# Table of Young's modulus, Poisson's ratio, Debye temperature and bulk modulus for crystals that contain nitrogen

Here are 15 crystals that contain nitrogen. The columns show Young's modulus, Poisson's ratio, Debye temperature and bulk modulus. These are calculated values. The method is MACE-MPA-0, and the program is MACE 0.3.16.

| crystal | structure | Young's modulus (GPa) | Poisson's ratio | elastic Debye temperature (K) | bulk modulus (GPa) |
|---|---|---|---|---|---|
| YSc2N3 | Immm | 344.62 | 0.19 | 770.74 | 188.1 |
| ZrTiV2N4 | P2/m | 286.08 | 0.30 | 648.30 | 244.2 |
| NbMoN2 | Imm2 | 409.44 | 0.32 | 646.79 | 383.3 |
| ZrTaNb4N6 | P3m1 | 425.95 | 0.31 | 631.83 | 376.9 |
| VWN2 | P-3m1 | 425.54 | 0.31 | 591.01 | 380.1 |
| Sc2Al3InN6 | P1 | 167.27 | 0.31 | 567.47 | 146.0 |
| Ti3MoN2 | Imm2 | 233.39 | 0.28 | 560.90 | 177.6 |
| TaVN2 | Imm2 | 326.11 | 0.33 | 522.26 | 315.4 |
| Hf3TiN4 | Pm-3m | 352.83 | 0.29 | 504.60 | 280.1 |
| HfCr3N4 | Pm-3m | 228.83 | 0.33 | 502.71 | 222.7 |
| TaVCN | P3m1 | 270.89 | 0.34 | 478.76 | 279.2 |
| Hf5NbN6 | P-3m1 | 323.81 | 0.31 | 457.81 | 280.7 |
| AlCdNO | Pmc2_1 | 126.47 | 0.33 | 421.19 | 124.9 |
| Hf5B4N | R-3m | 247.41 | 0.27 | 403.08 | 179.6 |
| AlIn2AsN2 | Imm2 | 96.85 | 0.34 | 324.80 | 100.3 |

Compare the Young's modulus with the bulk modulus. Crystals with a higher Young's modulus mostly have a higher bulk modulus too. This is a tendency, not a rule. Not every pair fits. YSc2N3 has the higher Young's modulus, 344.62 GPa compared with 270.89 GPa for TaVCN. Its bulk modulus, 188.1 GPa, is lower than the 279.2 GPa of TaVCN.

The same kind of exception appears with ZrTaNb4N6 and NbMoN2. ZrTaNb4N6 has the higher Young's modulus of the two. It has 425.95 GPa, and NbMoN2 has 409.44 GPa. The bulk modulus of ZrTaNb4N6 is nonetheless lower. ZrTaNb4N6 has 376.9 GPa, and NbMoN2 has 383.3 GPa. Among these crystals, NbMoN2 has the highest bulk modulus. AlIn2AsN2 has the lowest one.